Crystals of space group R3m that contain carbon, volume per atom and longitudinal speed of sound

Here you find 10 crystals of space group R3m that contain carbon, each with its volume per atom and longitudinal speed of sound. These numbers come from MACE-MPA-0 calculations run in MACE. A calculation of this kind doesn't tell us whether a crystal can be made. Some of the crystals listed here exist only on paper.

```
crystal    volume per atom (Å³)  longitudinal speed of sound (km/s)
VSi4C5                     10.8                                 9.9
HfTa2WC4                   11.2                                 6.6
HfTa2MoC4                  11.3                                 7.0
Ta2Si3C5                   12.1                                 5.8
ZrHf4C4O                   12.5                                 6.4
GeSnC3                     12.7                                 6.2
TaGaC2                     13.4                                 5.2
HfVSiC                     13.7                                 5.1
HfTiC                      14.7                                 5.0
LaYCO                      17.2                                 6.0
```

Of all crystals here, HfTiC comes out with the lowest longitudinal speed of sound, 5.0 km/s. At the other end is VSi4C5, with 9.9 km/s. The volume per atom and the longitudinal speed of sound tend to move in opposite directions: where the volume per atom is larger, the longitudinal speed of sound is usually lower. This does not hold for GeSnC3 and Ta2Si3C5. The volume per atom of GeSnC3 is larger (12.7 Å³ against 12.1 Å³), but its longitudinal speed of sound of 6.2 km/s is higher than the 5.8 km/s of Ta2Si3C5.